For 6 crystals that contain oxygen, the maximum zone-centre phonon frequency without LO shift, band gap, minimum optical phonon frequency and volume per atom listed here were obtained from calculations with PBE, carried out in VASP.

| crystal | max. phonon at Γ, no LO shift (cm⁻¹) | band gap (eV) | min. optical phonon at Γ (cm⁻¹) | volume per atom (Å³) |
|---|---|---|---|---|
| SiGeO4 (Pmn2_1) | 869 | 2.56 | 176.9 | 8.88 |
| Y2SeO2 (P-3m1) | 445 | 2.15 | 133.4 | 17.50 |
| CaZrO3 (P4mm) | 582 | 3.51 | 77.5 | 14.55 |
| SnPbO2 (R3m) | 414 | 1.12 | 55.3 | 19.16 |
| Mg2SiO4 (I4/mmm) | 853 | 3.54 | −148.0 | 9.37 |
| CaTiAl2O6 (R32) | 784 | 2.17 | −313.8 | 9.95 |

Of the crystals in the table, Mg2SiO4 has the largest band gap, at 3.54 eV, and SnPbO2 the smallest, at 1.12 eV. As a rule, the band gap and the maximum zone-centre phonon frequency without LO shift rise together in this table, although individual crystals may depart from this. Compare CaZrO3 and SiGeO4: the band gap is larger for CaZrO3 (3.51 eV against 2.56 eV), whereas the maximum zone-centre phonon frequency without LO shift of CaZrO3 is lower (582 cm⁻¹ against 869 cm⁻¹). This does not follow the tendency. A similar band gap, 2.15 eV for Y2SeO2 and 2.17 eV for CaTiAl2O6, is accompanied here by a distinct difference in maximum zone-centre phonon frequency without LO shift, 445 cm⁻¹ as compared with 784 cm⁻¹. Volumes calculated with PBE are generally a little larger than measured values, so the resulting densities are slightly too low. The table lists phonon frequencies, with imaginary frequencies entered as negative numbers. Any such entry signifies that the structure is not stable as it stands.